### A table of shear modulus, mean nearest-neighbour distance and longitudinal speed of sound for crystals of space group Pm-3m

We calculated the shear modulus, mean nearest-neighbour distance and longitudinal speed of sound for 14 crystals of space group Pm-3m, using PBE in GPAW 26.7.0, and collected the results in the table that follows. The mean atomic mass isn't a result of the calculations. It follows directly from the formula.

```
crystal   shear modulus (GPa)  mean nearest-neighbour distance (Å)  mean atomic mass (u)  longitudinal speed of sound (km/s)
Pb4Se3S                    27                                3.082                137.22                                 3.3
CdPb3Se4                   26                                3.052                131.24                                 3.3
GePb3Se4                   29                                3.048                126.26                                 3.4
Sr3CaS4                    34                                2.993                 53.90                                 5.3
Cd3PbSe4                   26                                2.927                107.54                                 3.6
Na4BrCl3                   13                                2.889                 34.78                                 4.1
Sc3PbSe4                   33                                2.842                 82.24                                 4.4
Sc3GaSi                    39                                2.689                 46.54                                 6.0
Na4BrF3                    19                                2.606                 28.61                                 4.6
Sc3InC                     84                                2.462                 52.34                                 6.8
Sc3TlC                     83                                2.462                 70.25                                 5.8
Sc3SnC                     83                                2.451                 53.12                                 6.7
Sc3InN                     83                                2.417                 52.74                                 6.7
Fe3SnC                    139                                2.079                 59.65                                 6.9
```

The shear modulus and the longitudinal speed of sound go the same way on the whole, in that the higher the one, the higher the other, as a rule rather than without fail. An exception is GePb3Se4: its shear modulus is higher than that of Na4BrF3 (29 GPa against 19 GPa), yet its longitudinal speed of sound is lower (3.4 km/s against 4.6 km/s). Comparing Pb4Se3S with Na4BrCl3 gives another case that breaks the pattern, since Pb4Se3S has the higher shear modulus, 27 GPa compared with 13 GPa, and yet its longitudinal speed of sound of 3.3 km/s is lower than the 4.1 km/s of Na4BrCl3.